This table covers 11 crystals of space group Cm. Its columns give the formation energy, volume per atom and Debye temperature. The numbers come from MACE-MPA-0 calculations run in MACE 0.3.16.

| crystal | formation energy (eV/atom) | volume per atom (Å³) | elastic Debye temperature (K) |
|---|---|---|---|
| Ta3Nb2VN3 | -0.87 | 13.204 | 421.18 |
| TaNbN | -0.89 | 13.687 | 406.70 |
| ZnHg3Se2S2 | -0.30 | 27.157 | 168.49 |
| Al5SbAs4 | -0.41 | 24.426 | 334.15 |
| Zn6TeSO4 | -1.15 | 15.467 | 316.16 |
| AlB5As2P4 | -0.15 | 13.537 | 581.85 |
| AlGaIn6Te7S | -0.36 | 32.974 | 147.89 |
| Zn2CdHg3Te6 | -0.33 | 34.385 | 155.55 |
| CdCu2SnSeS3 | -0.41 | 22.621 | 241.14 |
| La4TeS3O4 | -2.69 | 20.608 | 295.18 |
| MgZn2CuO4 | -1.59 | 12.249 | 381.64 |

There is a tendency in the table. Crystals with a higher Debye temperature generally show a smaller volume per atom. It holds for most crystals, but not necessarily for all. Not every crystal follows this trend. Compare Al5SbAs4 with La4TeS3O4. Al5SbAs4 has the higher Debye temperature of the two, 334.15 K against 295.18 K. Yet its volume per atom is larger, 24.426 Å³ against 20.608 Å³. Take the 5 crystals that contain sulfur. Their Debye temperature averages 233.77 K. The other crystals average 380.18 K. Let us start with the Debye temperature. AlB5As2P4 has the highest Debye temperature in the table, at 581.85 K. AlGaIn6Te7S has the lowest, at 147.89 K. A calculation does not prove that a crystal can be made. Some of these crystals exist only on paper.